This table contains calculated values of the density of states near the Fermi level and surface energy for 8 films that contain germanium. The calculations were made with r2SCAN in the unnamed plane-wave code.

<table>
<tr><th>crystal</th><th>crystal structure</th><th>film</th><th>DOS within 0.2 eV of the Fermi level (states/eV per atom)</th><th>surface energy (J/m²)</th></tr>
<tr><td>Pt2SiGe(100)</td><td>Pmma</td><td>9.9 Å</td><td>0.14</td><td>0.633</td></tr>
<tr><td>Si2GeSnC2(100)</td><td>Imm2</td><td>9.3 Å</td><td>0.26</td><td>1.640</td></tr>
<tr><td>ScAgGe(10-10)</td><td>P-62m</td><td>15.7 Å</td><td>0.33</td><td>1.514</td></tr>
<tr><td>ZrPtGe2(100)</td><td>Pmn2_1</td><td>6.1 Å</td><td>0.39</td><td>1.319</td></tr>
<tr><td>Pd2SiGe(010)</td><td>Pmc2_1</td><td>12.5 Å</td><td>0.40</td><td>1.620</td></tr>
<tr><td>NiPtSiGe(010)</td><td>P2_1/m</td><td>5.4 Å</td><td>0.53</td><td>1.541</td></tr>
<tr><td>WSiGe(100)</td><td>I4mm</td><td>9.8 Å</td><td>0.55</td><td>2.461</td></tr>
<tr><td>HfCo4Ge6(100)</td><td>I-42m</td><td>9.2 Å</td><td>0.61</td><td>1.745</td></tr>
</table>

The density of states near the Fermi level mostly increases along with the surface energy. Si2GeSnC2(100) does not follow this tendency. Compared with ZrPtGe2(100), it has the higher surface energy (1.640 J/m² against 1.319 J/m²), but the lower density of states near the Fermi level (0.26 states/eV per atom against 0.39 states/eV per atom). A density of states near the Fermi level of 0.61 states/eV per atom is calculated for HfCo4Ge6(100), the highest value in the table. The lowest, 0.14 states/eV per atom, belongs to Pt2SiGe(100).